### Band gap and formation energy of crystals that contain gallium

This table holds the band gap and formation energy of 11 crystals that contain gallium. The numbers come from PBEsol calculations run in Quantum ESPRESSO 7.5. The mean atomic mass is not a calculated result. It follows from the formula.

| crystal | structure | mean atomic mass (u) | band gap (eV) | formation energy (eV/atom) |
|---|---|---|---|---|
| Sc3GaO6 | R-3 | 30 | 4.264 | −3.129 |
| Al2GaIn2N5 | Cm | 42 | 1.102 | −0.686 |
| Zn2Ga2C3 | R3m | 44 | 0.000 | 0.813 |
| La2AlGaO6 | P4/mcc | 47 | 3.419 | −3.090 |
| TiAlGa | I4_1md | 48 | 0.000 | −0.482 |
| GaFe3 | I4/mmm | 59 | 0.000 | −0.019 |
| AlGa2In2As5 | Cm | 77 | 0.231 | −0.280 |
| GaIn5As5P | Cm | 87 | 0.000 | −0.199 |
| AlGaPdPt | P4mm | 100 | 0.000 | −0.735 |
| GaInTe2 | I4cm | 110 | 0.000 | −0.265 |
| GaIn6Sb7 | R3m | 115 | 0.000 | −0.075 |

Crystals with a higher formation energy tend to have a smaller band gap. The trend is not strict. For AlGa2In2As5 the formation energy is −0.280 eV/atom, for AlGaPdPt it is −0.735 eV/atom. So AlGa2In2As5 has the higher formation energy. But the band gap of AlGa2In2As5 (0.231 eV) is larger than that of AlGaPdPt (0.000 eV). Zn2Ga2C3 has the highest formation energy in the table, with 0.813 eV/atom. Sc3GaO6 has the lowest formation energy, with −3.129 eV/atom.

Expect the PBEsol band gaps to be somewhat smaller than measured values.